We calculated the change in volume per atom and distance to the site's neighbours of 9 niobium-doped crystals that contain oxygen with CHGNet 0.3.0 in the chgnet package, and the results are listed below.

```
crystal    crystal structure                                                               defect  change in volume (%)  mean distance to neighbours (Å)
Li2HfWO6                  R3                                           Nb-doped, cell of 40 atoms                  −0.4                           2.0375
Zr3HfO8                 Pmm2                                           Nb-doped, cell of 24 atoms                  −0.4                           1.9824
TaNO                  P2_1/c                                           Nb-doped, cell of 24 atoms                   0.2                           2.1246
LiTaO3                   R3c                                           Nb-doped, cell of 40 atoms                   0.2                           2.0264
LuTaO4                  C2/c                                           Nb-doped, cell of 24 atoms                   0.3                           1.9260
BaSrTi2O6               Amm2                                           Nb-doped, cell of 40 atoms                   0.7                           2.0274
WMoO6                   P4mm  Nb-doped, −1.5% biaxial strain in the (001) plane, cell of 32 atoms                   1.8                           1.9276
LaVO4                 P2_1/c                                           Nb-doped, cell of 24 atoms                   1.9                           1.8856
HfGeO4                I4_1/a                                           Nb-doped, cell of 24 atoms                   2.4                           1.9130
```

A larger change in volume per atom mostly goes with a smaller distance to the site's neighbours in this table, although the trend is not strict. Not every crystal fits, though. Nb-doped TaNO has a larger change in volume per atom than Nb-doped Zr3HfO8 (0.2 % against −0.4 %), yet a larger distance to the site's neighbours (2.1246 Å against 1.9824 Å).